### Computed change in volume per atom, distance to the site's neighbours and density of states near the Fermi level for point defects in crystals that contain germanium

The table lists the change in volume per atom, distance to the site's neighbours and density of states near the Fermi level of 7 point defects in crystals that contain germanium, calculated with r2SCAN in VASP.

| crystal | crystal structure | defect | change in volume (%) | mean distance to neighbours (Å) | DOS within 0.4 eV of the Fermi level (states/eV per atom) |
|---|---|---|---|---|---|
| Ti2Si3Ge | C222 | 5.56% Ga | 0.65 | 2.72 | 0.372 |
| Li2AuGe | F-43m | Ag-doped, cell of 32 atoms | 0.34 | 2.68 | 0.240 |
| HfTiSi3Ge | Cm | Mg-doped, cell of 24 atoms | 1.71 | 2.75 | 0.224 |
| W2Mo2Si5Ge3 | Amm2 | 25% Sn | 4.47 | 2.78 | 0.335 |
| Ge5C | I-4m2 | In-doped, cell of 30 atoms | 4.95 | 2.66 | 0.123 |
| Si5Ge2Sn | P3m1 | Ga-doped, cell of 32 atoms | −0.10 | 2.39 | 0.077 |
| Si2GeSn | P3m1 | 12.5% Bi | 0.72 | 2.69 | 0.125 |

Across the table, a higher density of states near the Fermi level and a larger distance to the site's neighbours generally occur together. Exceptions exist. One is Ti2Si3Ge with 5.56% Ga, whose density of states near the Fermi level of 0.372 states/eV per atom is higher than the 0.224 states/eV per atom of Mg-doped HfTiSi3Ge, while its distance to the site's neighbours of 2.72 Å is smaller than the 2.75 Å of Mg-doped HfTiSi3Ge. Of all entries, W2Mo2Si5Ge3 with 25% Sn has the largest distance to the site's neighbours, at 2.78 Å, and Ga-doped Si5Ge2Sn the smallest distance to the site's neighbours, at 2.39 Å.